Elastic constant C13 and elastic constant C12 calculated for crystals of three elements

Using UPET with PET-OMat-S, we calculated the elastic constant C13 and elastic constant C12 of 18 crystals of three elements. The table summarizes the values.

| crystal | C13 (GPa) | C12 (GPa) |
|---|---|---|
| CaPt4O8 (R-3m) | 48.86 | 287.19 |
| GaBN2 (R3m) | 100.90 | 177.91 |
| Ti7C3N4 (I4mm) | 128.48 | 160.61 |
| GaBO3 (R-3c) | 81.60 | 141.36 |
| Mn2Ni3Cu3 (P4mm) | 124.31 | 114.72 |
| CoCu2Sn (P-6m2) | 76.38 | 111.17 |
| TaAl4Co (R-3m) | 110.07 | 110.89 |
| CrMoN2 (P-3m1) | 223.28 | 100.69 |
| YInN2 (P3m1) | 86.11 | 88.28 |
| Ga2NiAu (P3m1) | 79.76 | 87.45 |
| In2Co2Au (P3m1) | 55.91 | 83.55 |
| Fe2Ni5Pt (P4/mmm) | 86.92 | 83.13 |
| MgCo6Sn6 (P6/mmm) | 68.50 | 79.27 |
| Ti5VC4 (P-3m1) | 48.79 | 76.46 |
| AlBP2 (P3m1) | 41.10 | 48.06 |
| KPb2Br5 (I4/mcm) | 6.10 | 15.83 |
| NaAgSe (P4/nmm) | 24.53 | 14.24 |
| BaLi2Se2 (I4/mmm) | 21.62 | 10.72 |

- Of the crystals in the table, CrMoN2 has the highest elastic constant C13, at 223.28 GPa, and KPb2Br5 has the lowest, at 6.10 GPa.
- In most cases, a higher elastic constant C13 goes together with a higher elastic constant C12.
- One exception: CrMoN2 has a higher elastic constant C13 than CaPt4O8 (223.28 GPa against 48.86 GPa), while the elastic constant C12 of CrMoN2 is lower (100.69 GPa against 287.19 GPa).
- In the comparison of Fe2Ni5Pt with CoCu2Sn, the tendency is broken as well. The elastic constant C13 is 86.92 GPa for Fe2Ni5Pt and 76.38 GPa for CoCu2Sn, so Fe2Ni5Pt has the higher elastic constant C13. The elastic constant C12 of Fe2Ni5Pt is still lower, with 83.13 GPa against 111.17 GPa.
- Splitting the table by whether the crystals contain nitrogen gives 4 crystals with a mean elastic constant C13 of 134.69 GPa, and a mean of 62.46 GPa for the rest.
- CaPt4O8 and Ti5VC4 have nearly the same elastic constant C13 (48.86 GPa and 48.79 GPa), yet their values of elastic constant C12 differ clearly: 287.19 GPa and 76.46 GPa.